The table below lists the effective electron mass and minimum direct gap of 6 crystals that contain barium, as calculated with rev-vdW-DF2 in CP2K. The structures used here had previously been relaxed with PBEsol. The mean atomic mass did not come from the calculations. It was obtained directly from the formula of each crystal.

| crystal | structure | electron mass (mₑ) | mean atomic mass (u) | minimum direct gap (eV) |
|---|---|---|---|---|
| BaHfAl2O6 | P4/mmm | 0.511 | 46.6 | 2.558 |
| BaSrTi2O6 | Amm2 | 0.627 | 41.7 | 2.318 |
| Ba2ScNbO6 | Pmm2 | 0.921 | 50.9 | 1.385 |
| BaSrHf2O6 | P4/mmm | 0.457 | 67.8 | 4.053 |
| Ba2ZrTiO6 | Amm2 | 0.683 | 51.0 | 3.112 |
| BaCaTi2O6 | P4/mmm | 0.551 | 36.9 | 2.084 |

Crystals with a higher mean atomic mass tended to have a larger minimum direct gap as well. This tendency did not hold for Ba2ScNbO6 and BaSrTi2O6. Although Ba2ScNbO6 had the higher mean atomic mass (50.9 u against 41.7 u), its minimum direct gap of 1.385 eV was smaller than the 2.318 eV of BaSrTi2O6.